Films with (10-10) faces that contain nitrogen: mean nearest-neighbour distance and electron affinity

This table holds mean nearest-neighbour distance and electron affinity for 10 films with (10-10) faces that contain nitrogen, each obtained from PBE calculations run in VASP.

```
crystal,crystal structure,film,mean nearest-neighbour distance (Å),electron affinity (eV)
InN(10-10),wurtzite,6.2 Å,2.09,4.56
ScInN2(10-10),R-3m,3.8 Å,2.14,4.04
Al2GaB3P3N3(10-10),P31m,4.8 Å,1.69,3.94
ScAl2Ga3N6(10-10),P31m,9.8 Å,1.89,3.75
Sc2GaN3(10-10),P-3m1,8.2 Å,2.04,3.44
MgZrN2(10-10),R-3m,3.7 Å,2.02,3.29
Sc2AlN3(10-10),P-3m1,10.8 Å,2.04,2.99
ScAlN2(10-10),R-3m,3.5 Å,1.95,2.75
Ba3BiN(10-10),P6_3/mmc,6.7 Å,2.88,2.66
ScGa3N4(10-10),–,"11 Å, Sc at the surface",1.97,2.23
```

Sorting by mean nearest-neighbour distance gives no recognizable pattern in electron affinity.